## The mean nearest-neighbour distance, formation energy and density of crystals of space group P4/mmm

Using CP2K with LDA, the mean nearest-neighbour distance, formation energy and density were computed for 12 crystals of space group P4/mmm. The table below summarises the results. The mean atomic mass did not come from the calculations. It was obtained directly from the formula of each crystal.

| crystal | mean atomic mass (u) | mean nearest-neighbour distance (Å) | formation energy (eV/atom) | density (g/cm³) |
|---|---|---|---|---|
| YInP2 | 66 | 2.74 | -0.787 | 5.21 |
| Al8NiCuMo2 | 44 | 2.51 | -0.253 | 4.41 |
| AlSb | 74 | 3.04 | 0.218 | 5.73 |
| Al3Co | 35 | 2.49 | -0.283 | 4.34 |
| TiGa | 59 | 2.75 | -0.558 | 6.65 |
| ZnCu | 64 | 2.53 | -0.113 | 8.91 |
| GaAlN2 | 31 | 2.06 | -0.972 | 5.95 |
| SnPb3S4 | 109 | 2.88 | -0.577 | 7.49 |
| ScGaN2 | 36 | 2.16 | -1.290 | 5.80 |
| NiMo | 77 | 2.59 | -0.015 | 10.32 |
| TiAl3 | 32 | 2.74 | -0.194 | 3.44 |
| Al3Ag | 47 | 2.80 | -0.038 | 4.96 |

The largest mean nearest-neighbour distance in the table was that of AlSb (3.04 Å), and the smallest was that of GaAlN2 (2.06 Å). The mean atomic mass and the mean nearest-neighbour distance generally rose together: a higher mean atomic mass mostly went with a larger mean nearest-neighbour distance. Compared with Al3Ag, NiMo had a higher mean atomic mass, 77 u against 47 u, and yet a smaller mean nearest-neighbour distance, 2.59 Å against 2.80 Å, contrary to the tendency.